**Calculated mean nearest-neighbour distance and density of crystals that contain antimony**

Below are 10 crystals that contain antimony with their mean nearest-neighbour distance and density, as calculated using the unnamed code with PBEsol. No calculation is behind the mean atomic mass. It is fixed by the formula.

| crystal | mean nearest-neighbour distance (Å) | mean atomic mass (u) | density (g/cm³) |
|---|---|---|---|
| CoSbO3 (P4mm) | 1.93 | 45.74 | 6.960 |
| Ga6Sb2AsP3 (P3m1) | 2.42 | 69.14 | 4.942 |
| Ga2In2SbP3 (Cm) | 2.45 | 72.97 | 4.920 |
| Ga4BiSbAsP (Cm) | 2.47 | 89.44 | 5.812 |
| Al3GaIn5Sb3As6 (P31m) | 2.57 | 85.53 | 5.116 |
| MgGeSb2 (I-42d) | 2.69 | 85.11 | 4.544 |
| NaLuRhSb (P-43m) | 2.84 | 105.66 | 8.643 |
| SnSbCl (P3m1) | 2.91 | 91.97 | 5.169 |
| NaCdSb (Pnma) | 2.98 | 85.72 | 5.407 |
| La3Sb2S (P-3m1) | 3.09 | 115.39 | 6.306 |

The largest mean nearest-neighbour distance in the table belongs to La3Sb2S (3.09 Å), the smallest to CoSbO3 (1.93 Å). Mean atomic mass and mean nearest-neighbour distance tend to rise together here, with some exceptions. One exception: Ga4BiSbAsP has the higher mean atomic mass (89.44 u against 85.11 u for MgGeSb2), yet its mean nearest-neighbour distance (2.47 Å) is smaller than that of MgGeSb2 (2.69 Å).